The following table gives calculated values of density of states near the Fermi level and net spin moment per atom for 21 crystals that contain titanium. All values were obtained with PBE in FLEUR. The geometries were not optimised in this step, having previously been relaxed with PBEsol.

\begin{tabular}{lrrr}
\hline
crystal & structure & DOS within 0.2 eV of the Fermi level (states/eV per atom) & net moment per atom (μB) \\
\hline
TiVO4 & Cmmm & 0.462 & 0.17 \\
ScTiAl2O6 & P-3m1 & 0.188 & 0.10 \\
TiTaCo2 & P4/mmm & 1.137 & 0.59 \\
TiVFe2 & P4/mmm & 0.924 & 0.17 \\
HfTiCrN3 & I4mm & 0.361 & 0.34 \\
TiNbO4 & I-4m2 & 0.566 & 0.10 \\
Ti4FeCuIr2 & R-3m & 0.750 & 0.07 \\
TiAg3 & I4/mmm & 0.804 & 0.11 \\
TiPt4Mo & F-43m & 0.923 & 0.27 \\
TiFeSb & half-Heusler & 1.108 & 0.29 \\
TiCo3 & I4/mmm & 1.243 & 0.73 \\
TiCo2Ag & P4/mmm & 0.628 & 0.20 \\
Hf2TiVN4 & Cmmm & 0.395 & 0.12 \\
TiNbCo2 & P4/mmm & 1.032 & 0.66 \\
TiCu2Au & P4/mmm & 0.786 & 0.12 \\
TiFe2BiO6 & R3 & 0.735 & 0.01 \\
TiAu2 & I4/mmm & 0.565 & 0.11 \\
TiVSi & half-Heusler & 1.066 & 1.11 \\
TiCo & P-3m1 & 1.340 & 0.70 \\
TiAl2Ru & Heusler & 0.971 & 0.12 \\
Ti2Fe4PbC & R-3m & 0.912 & 0.40 \\
\hline
\end{tabular}

As a rule, though with some exceptions, the crystals with a larger net spin moment per atom are also those with a higher density of states near the Fermi level. HfTiCrN3 departs from this trend. Its net spin moment per atom is larger than that of TiAg3 (0.34 μB against 0.11 μB), yet its density of states near the Fermi level is lower (0.361 states/eV per atom against 0.804 states/eV per atom). A similar exception is presented by Hf2TiVN4 and Ti4FeCuIr2. Of the two, Hf2TiVN4 has the larger net spin moment per atom (0.12 μB and 0.07 μB, respectively), while its density of states near the Fermi level of 0.395 states/eV per atom is nonetheless lower than the value of 0.750 states/eV per atom obtained for Ti4FeCuIr2. Within this set, the largest net spin moment per atom belongs to TiVSi (1.11 μB), while the smallest net spin moment per atom is found for TiFe2BiO6 (0.01 μB).